Listed below are the volume per atom and formation energy of 19 crystals that contain magnesium, as calculated in UPET with PET-MAD-S 1.6. Whereas the other quantities were calculated, the mean atomic mass is fixed by the chemical formula.

| crystal | structure | mean atomic mass (u) | volume per atom (Å³) | formation energy (eV/atom) |
|---|---|---|---|---|
| MgSc2S4 | spinel | 34.64 | 21.6 | -2.0991 |
| MgSc2Se4 | spinel | 61.44 | 24.9 | -1.8432 |
| Mg3SeS2 | I-4m2 | 36.00 | 23.9 | -1.6031 |
| Mg2TeS | I-42d | 52.07 | 27.6 | -1.3527 |
| Mg2Zn2SeS3 | P3m1 | 44.32 | 22.0 | -1.2940 |
| MgZn3S4 | P3m1 | 43.59 | 20.4 | -1.1736 |
| Mg4Te3Se | P-43m | 69.87 | 31.7 | -1.1681 |
| Y4Mg2GeSb3 | Amm2 | 84.21 | 26.0 | -0.9159 |
| MgZn3Te4 | P6_3mc | 91.36 | 29.8 | -0.7016 |
| MgBe2P2 | P-3m1 | 20.86 | 14.4 | -0.5657 |
| Mg6BiSbAs2 | Fmm2 | 62.64 | 26.7 | -0.5537 |
| MgAg2GeSe4 | I-42m | 78.57 | 25.8 | -0.5343 |
| Mg3Sb2 | P-3m1 | 63.29 | 26.1 | -0.4972 |
| MgSiP2 | R-3m | 28.58 | 16.6 | -0.2693 |
| MgSnSb2 | R3m | 96.63 | 34.8 | -0.1732 |
| Mg3Sn | Cu3Au type | 47.91 | 22.1 | -0.1516 |
| Mg3In3SiGe | Pm | 64.76 | 22.7 | 0.0353 |
| MgGe2SnSb4 | Cm | 96.91 | 26.4 | 0.1260 |
| Mg3SbH3 | Pm-3m | 28.24 | 20.6 | 0.2168 |

For the crystals considered here, the formation energy and the mean atomic mass vary largely independently of each other.